### Maximum zone-centre phonon frequency without LO shift, Debye temperature, elastic constant C44 and Poisson's ratio across crystals that contain silver

What follows is a table of 9 crystals that contain silver, each given with its maximum zone-centre phonon frequency without LO shift, Debye temperature, elastic constant C44 and Poisson's ratio. None of these figures was measured: they come from calculations with SevenNet-0, carried out in SevenNet 0.13.0.

<table>
<tr><th>crystal</th><th>structure</th><th>max. phonon at Γ, no LO shift (cm⁻¹)</th><th>elastic Debye temperature (K)</th><th>C44 (GPa)</th><th>Poisson's ratio</th></tr>
<tr><td>Al3CuAg</td><td>P3m1</td><td>289.84</td><td>169.00</td><td>14.69</td><td>0.46</td></tr>
<tr><td>NiCu2Ag</td><td>P4mm</td><td>243.46</td><td>257.21</td><td>52.61</td><td>0.40</td></tr>
<tr><td>ZnAgPO4</td><td>I-4</td><td>937.50</td><td>276.63</td><td>24.16</td><td>0.34</td></tr>
<tr><td>AgRh2Ru</td><td>P3m1</td><td>222.96</td><td>266.20</td><td>34.37</td><td>0.41</td></tr>
<tr><td>AgHF2</td><td>R-3m</td><td>1110.67</td><td>126.99</td><td>3.51</td><td>0.45</td></tr>
<tr><td>YAgTeO</td><td>R3m</td><td>217.22</td><td>125.98</td><td>18.46</td><td>0.42</td></tr>
<tr><td>AgMo7</td><td>Im-3m</td><td>194.62</td><td>238.14</td><td>30.89</td><td>0.43</td></tr>
<tr><td>InAg3</td><td>Cu3Au type</td><td>128.26</td><td>140.69</td><td>12.81</td><td>0.43</td></tr>
<tr><td>PrAl2Ag2</td><td>P4/nmm</td><td>307.03</td><td>180.15</td><td>21.88</td><td>0.41</td></tr>
</table>

The elastic constant C44 ranges from 3.51 GPa for AgHF2 to 52.61 GPa for NiCu2Ag. As a rule, though not without exceptions, the elastic constant C44 rises with the Debye temperature. One departure from the rule concerns ZnAgPO4 and NiCu2Ag. Although ZnAgPO4 has the higher Debye temperature (276.63 K, compared with 257.21 K), its elastic constant C44 of 24.16 GPa is lower than the 52.61 GPa of NiCu2Ag.